Results on densities of states at the Fermi level for crystals of four elements

So far, 7 crystals of four elements have been calculated with PBE in CP2K, and their densities of states at the Fermi level are listed in the table. Only the mean atomic mass does not come from the calculations, since it follows directly from the formula.

\begin{tabular}{lrrr}
\hline
crystal & structure & mean atomic mass (u) & DOS at the Fermi level (states/eV per atom) \\
\hline
GaInNi2Cu2 & P-6m2 & 71.50 & 0.5 \\
GaCu2Ag3Pd2 & Pmmm & 91.66 & 0.2 \\
Sc2Pb2P2C & P-6m2 & 82.61 & 0.3 \\
MnNiPdPt & Pmmm & 103.78 & 0.7 \\
TiAlBi2O6 & P4/mmm & 58.88 & 0.3 \\
AlGaSbN & Pmm2 & 58.12 & 0.3 \\
SrSc2NbO6 & R32 & 36.64 & 0.6 \\
\hline
\end{tabular}

At 0.7 states/eV per atom, the density of states at the Fermi level of MnNiPdPt is the highest in the set, while GaCu2Ag3Pd2 comes lowest with 0.2 states/eV per atom. Across these crystals, density of states at the Fermi level does not follow mean atomic mass in any obvious way.